### The mean nearest-neighbour distance and surface energy of films that contain beryllium

Calculated values of the mean nearest-neighbour distance and surface energy are given below for 11 films that contain beryllium. They were obtained with SevenNet-0, using SevenNet 0.13.0.

```
crystal           crystal structure    film  mean nearest-neighbour distance (Å)  surface energy (J/m²)
BeTe(11-20)                wurtzite  12.0 Å                               2.4116                   0.39
BeFeCoSi(110)                 F-43m   3.8 Å                               2.2519                   2.04
BeSnP2(110)                   I-42d   5.7 Å                               2.2260                   0.71
BeNi(110)                 CsCl type   9.1 Å                               2.2211                   2.10
Zn2BeSe2S(11-20)               P3m1   3.8 Å                               2.2118                   0.16
Zn3Be3Se2S4(010)                 Cm   5.6 Å                               2.1364                   0.41
BePdF6(11-20)                   R-3   7.2 Å                               1.7103                   0.20
BeSiN2(110)                   I-42d   7.2 Å                               1.6995                   2.23
ZnBeO2(110)                   I-42d   6.1 Å                               1.6781                   1.02
ZnBe3O4(110)                   Amm2   6.4 Å                               1.6072                   1.04
BeO(100)                   P4_2/mnm   9.3 Å                               1.5819                   0.79
```

When the entries are compared, no systematic connection is found between the surface energy and the mean nearest-neighbour distance. The mean nearest-neighbour distance ranges from 1.5819 Å for BeO(100) to 2.4116 Å for BeTe(11-20).